The outward shift of the neighbours and defect formation energy of 20 point defects in crystals that contain aluminium were calculated with PET-OMat-S in UPET, and the results are collected in the following table.

| crystal | crystal structure | defect | mean outward shift of neighbours (Å) | defect formation energy (eV) |
|---|---|---|---|---|
| GaAlP2 | Pmn2_1 | Ga vacancy, cell of 31 atoms | −0.09 | 4.632 |
| ScAlGa2N4 | P-42m | Al-on-Sc antisite, cell of 32 atoms | −0.15 | −0.028 |
| Al | P6_3/mmc | Al vacancy (site 2 of 2), cell of 35 atoms | −0.03 | 0.549 |
| AlCuSiSe4 | I-4 | Cu-on-Si antisite, cell of 35 atoms | 0.07 | 2.003 |
| NbAl6W | Cmmm | Al-on-Nb antisite, cell of 32 atoms | 0.00 | 2.542 |
| Sc3AlN4 | R-3m | Sc-on-Al antisite, cell of 32 atoms | 0.07 | −1.328 |
| Al4CuAu | I422 | Al-on-Au antisite, cell of 24 atoms | −0.01 | 0.935 |
| Ti2TaAl11Ni2 | P4mm | Ti-on-Ni antisite (next to 12 Al), cell of 32 atoms | 0.05 | 0.265 |
| Al3In2Sb5 | R3m | In-on-Al antisite (site 1 of 3), cell of 30 atoms | 0.12 | 0.049 |
| Al2Cu | Pmmm | Al vacancy (next to 10 Al and 2 Cu), cell of 35 atoms | −0.05 | 0.342 |
| InAlSb2 | P-4m2 | In-on-Al antisite, +1% biaxial strain in the (001) plane, cell of 32 atoms | 0.13 | 0.066 |
| AlN | – | N vacancy, sheet, cell of 31 atoms | −0.05 | 3.938 |
| AlInAsP | P3m1 | Al-on-In antisite, cell of 36 atoms | −0.15 | −0.782 |
| Al3In5N8 | Cm | N vacancy (site 6 of 8), cell of 31 atoms | 0.03 | 2.487 |
| AlIn4As5 | Cm | As vacancy (site 3 of 5), cell of 29 atoms | −0.20 | 2.116 |
| Al3GaO6 | R3 | Ga-on-Al antisite (site 2 of 3), cell of 40 atoms | 0.06 | 3.119 |
| GaAlAs2 | P3m1 | As vacancy (site 4 of 6), cell of 47 atoms | −0.17 | 3.507 |
| Al2GaInO6 | R3 | Al vacancy (site 2 of 2), cell of 39 atoms | 0.21 | 11.342 |
| Al4PN3 | P3m1 | P-on-Al antisite (site 4 of 4), cell of 32 atoms | 0.62 | 0.702 |
| Al3Sb2As | Imm2 | Sb vacancy, −1% biaxial strain in the (001) plane, cell of 29 atoms | −0.20 | 3.018 |

Neither a rising nor a falling trend of the defect formation energy with the outward shift of the neighbours can be identified in these data. For the crystals that contain arsenic, 4 in number, the outward shift of the neighbours averages −0.18 Å. The others average 0.06 Å.

Here the defects are neutral, and the energies are for atoms exchanged with the pure elements.